**Computed mean nearest-neighbour distance and formation energy across crystals that contain silicon**

The table below lists the mean nearest-neighbour distance and formation energy of 12 crystals that contain silicon, all calculated with PBEsol in SIESTA.

```
crystal,mean nearest-neighbour distance (Å),formation energy (eV/atom)
Ti3NbSi4 (Pmmm),2.59,-0.577
Ta3Si3C5 (Cm),1.94,0.018
HfTa3Si4 (Pmm2),2.64,-0.375
SiGeSn2 (Pmm2),2.57,0.110
VSiC2 (P6_3mc),1.91,0.082
SiSn (P-3m1),2.55,0.229
CoSi (CsCl type),2.39,-0.507
ZrTiSiGe (Pmm2),2.63,-0.612
Zn2SiO4 (I-42d),1.74,-2.159
Re3Si (Pm-3n),2.49,0.224
SiGe3 (P3m1),2.43,0.030
Sr2Cu2SiGe (Pmm2),2.67,-0.393
```

No clear relation between mean nearest-neighbour distance and formation energy appears in this table. Among these crystals, the largest mean nearest-neighbour distance belongs to Sr2Cu2SiGe (2.67 Å) and the smallest mean nearest-neighbour distance to Zn2SiO4 (1.74 Å).